Maximum shift of a host atom and defect formation energy of point defects in crystals that contain aluminium

Logged here are 10 point defects in crystals that contain aluminium with their maximum shift of a host atom and defect formation energy, computed at the PET-OMAD-S+D3(BJ) level using UPET.

```
crystal	crystal structure	defect	max. shift of a host atom (Å)	defect formation energy (eV)
AlGaInP3	Imm2	Al interstitial, cell of 31 atoms	0.1	2.15
Al2TeSe	R3m	Se vacancy, cell of 27 atoms	0.4	3.64
Al2In3As2P3	Cm	P-on-In antisite (site 2 of 3), cell of 30 atoms	0.3	1.89
AlGa2As3	Cmc2_1	Al vacancy, cell of 23 atoms	0.4	3.54
Al6As3PN2	P31m	Al-on-As antisite, cell of 36 atoms	0.5	2.46
Ga3AlAs4	P3m1	Al-on-Ga antisite (site 1 of 3), cell of 32 atoms	0.0	-0.17
Al2GaInSe6	R3	Se vacancy (site 1 of 2), cell of 29 atoms	1.3	2.35
Al4SbAs2P	Pm	Li interstitial, cell of 33 atoms	0.1	-0.77
Al3Ga2Sb5	R3m	Al vacancy (site 1 of 3), cell of 29 atoms	0.6	2.20
AlInS3	R3c	H interstitial, cell of 31 atoms	0.2	0.70
```

Defect formation energy runs from -0.77 eV for the Li interstitial in Al4SbAs2P up to 3.64 eV for the Se vacancy in Al2TeSe. By and large, the defect formation energy rises with the maximum shift of a host atom. Crystals whose maximum shift of a host atom is larger tend to have a defect formation energy that is higher. Compare the Se vacancy in Al2GaInSe6 and the Se vacancy in Al2TeSe. Although the Se vacancy in Al2GaInSe6 has the larger maximum shift of a host atom (1.3 Å, with 0.4 Å for the Se vacancy in Al2TeSe), its defect formation energy is lower, at 2.35 eV against 3.64 eV.